Listed here are 8 crystals that contain copper together with their net spin moments per atom, as calculated in SIESTA at the LDA level. The crystal structures were relaxed beforehand with PBE. The mean atomic mass column is derived from the formula, not from the calculations.

| crystal | mean atomic mass (u) | net moment per atom (μB) |
|---|---|---|
| Mn3Zn4Cu (Im-3m) | 61.23 | 0.00 |
| CuPd2Rh3 (P-62m) | 97.52 | 0.18 |
| Cu2SeSO8 (Amm2) | 30.51 | 0.12 |
| MgCd2CuO4 (P3m1) | 47.08 | 0.00 |
| Cu2SeO5 (C2/m) | 35.76 | 0.00 |
| BaYFeCuO5 (P4mm) | 47.29 | 0.50 |
| MgCuO2 (Amm2) | 29.96 | 0.04 |
| MgCuS2 (P-6m2) | 37.99 | 0.00 |

MgCd2CuO4 and BaYFeCuO5 are well matched in mean atomic mass (47.08 u, 47.29 u) yet far apart in net spin moment per atom (0.00 μB, 0.50 μB). The mean atomic mass and the net spin moment per atom do not appear to be related in any consistent way here. Averaged over the 3 crystals that contain magnesium, the net spin moment per atom is 0.01 μB, compared with 0.16 μB for the others.